The effective hole mass and minimum direct gap below were calculated for 9 crystals of three elements with vdW-DF2, using SIESTA. The structures were relaxed beforehand with PBE, a different method.

\begin{tabular}{lrrr}
\hline
crystal & structure & hole mass (mₑ) & minimum direct gap (eV) \\
\hline
Zn3As2O8 & C2/c & 5.385 & 2.25 \\
WSnO5 & Pmn2\_1 & 2.654 & 1.14 \\
Na3ICl2 & P-3m1 & 0.799 & 2.88 \\
MgZn3O4 & P-43m & 0.653 & 1.60 \\
VCoSi & half-Heusler & 0.635 & 1.03 \\
Sc5GaN6 & C2/m & 0.365 & 0.59 \\
Al5As3P2 & R3m & 0.325 & 2.24 \\
Zn3CdO4 & Amm2 & 0.264 & 0.38 \\
Ga5As2P3 & R3m & 0.124 & 0.68 \\
\hline
\end{tabular}

Minimum direct gap and effective hole mass mostly rise together: a larger minimum direct gap usually means a larger effective hole mass. One exception is Al5As3P2 compared with WSnO5: a larger minimum direct gap (2.24 eV against 1.14 eV), but a smaller effective hole mass (0.325 mₑ against 2.654 mₑ). Of the crystals, 4 contain oxygen. Their mean effective hole mass is 2.239 mₑ, against 0.450 mₑ for the others.